Table of distance to the site's neighbours and change in volume per atom for point defects in crystals that contain titanium

Below are distance to the site's neighbours and change in volume per atom of 15 point defects in crystals that contain titanium. All values were calculated with r2SCAN+rVV10 in the unnamed code.

| crystal | crystal structure | defect | mean distance to neighbours (Å) | change in volume (%) |
|---|---|---|---|---|
| Ti2SbP | P6_3/mmc | 25% Cd | 2.98 | 0.40 |
| Ba3HfTi2O9 | Pmm2 | K-doped, cell of 30 atoms | 2.91 | -0.25 |
| Ti3Ga | P6_3/mmc | Pb-doped, cell of 24 atoms | 2.90 | 2.37 |
| Ti2Rh | I4/mmm | 2.78% Nb | 2.90 | 0.25 |
| TiAlCu | P3m1 | 11.1% Zn | 2.74 | 0.54 |
| TiS2 | CdI2 type | 5.56% Br | 2.68 | 1.83 |
| ZrTiSe2S2 | P3m1 | 25% As | 2.63 | -1.96 |
| La2Ti2O7 | Cmc2_1 | 7.14% As | 2.51 | 12.75 |
| TiCr2 | cubic Laves | Mn-doped, cell of 24 atoms | 2.39 | -0.41 |
| TiO2 | rutile | 12.5% La | 2.34 | 9.91 |
| Ti3AlC2 | P6_3/mmc | Hf-doped, cell of 48 atoms | 2.17 | 0.87 |
| BaSrTi2O6 | R3m | Bi-doped, cell of 40 atoms | 2.14 | 4.62 |
| Ti2O | CdI2 type | 25% N | 2.09 | 0.41 |
| Ti7TaC4 | R3m | W-doped, cell of 48 atoms | 2.09 | -0.73 |
| SrLiTiH6 | F-43m | Zn-doped, cell of 36 atoms | 1.84 | -1.26 |

Sorting by distance to the site's neighbours gives no clear trend in change in volume per atom. Ti2SbP with 25% Cd has the largest distance to the site's neighbours at 2.98 Å. Zn-doped SrLiTiH6 has the smallest distance to the site's neighbours at 1.84 Å.